What follows is a table of 9 tellurium-doped crystals with their change in volume per atom and distance to the site's neighbours, each value calculated with PBEsol in the unnamed code.

| crystal | crystal structure | defect | change in volume (%) | mean distance to neighbours (Å) |
|---|---|---|---|---|
| In3Sb2As | Imm2 | Te-doped, +2.25% biaxial strain in the (001) plane, cell of 30 atoms | 0.74 | 2.941 |
| In2SbAs | P3m1 | Te-doped, cell of 36 atoms | 0.77 | 2.905 |
| In7As4P3 | R3 | Te-doped, cell of 28 atoms | 2.69 | 2.877 |
| GaAs | zinc blende | Te-doped, cell of 54 atoms | 2.27 | 2.759 |
| CaP | P-62m | Te-doped, cell of 36 atoms | 1.96 | 2.718 |
| CuInS2 | I-42d | Te-doped, cell of 32 atoms | 0.96 | 2.716 |
| SrCuP | P6_3/mmc | Te-doped, cell of 24 atoms | 3.37 | 2.585 |
| GeO2 | Pbcn | Te-doped, cell of 24 atoms | 6.54 | 2.108 |
| SiC | zinc blende | Te-doped, cell of 32 atoms | 2.57 | 2.087 |

The largest change in volume per atom belongs to Te-doped GeO2 and the smallest change in volume per atom belongs to Te-doped In3Sb2As, with values of 6.54 % and 0.74 %. The distance to the site's neighbours and the change in volume per atom broadly run against each other here, so that a larger distance to the site's neighbours usually comes with a smaller change in volume per atom. Not every pair fits, though. Te-doped In7As4P3 has a distance to the site's neighbours of 2.877 Å and Te-doped CuInS2 one of 2.716 Å, so Te-doped In7As4P3 is the one with the larger distance to the site's neighbours, and still its change in volume per atom of 2.69 % is larger than the 0.96 % of Te-doped CuInS2. I also found Te-doped SrCuP and Te-doped SiC running the other way. The distance to the site's neighbours of Te-doped SrCuP is larger than that of Te-doped SiC, 2.585 Å versus 2.087 Å, and yet the change in volume per atom of Te-doped SrCuP is larger, at 3.37 % versus 2.57 %. A similar distance to the site's neighbours does not guarantee a similar change in volume per atom: Te-doped GeO2 and Te-doped SiC have distances to the site's neighbours of 2.108 Å and 2.087 Å but changes in volume per atom of 6.54 % and 2.57 %.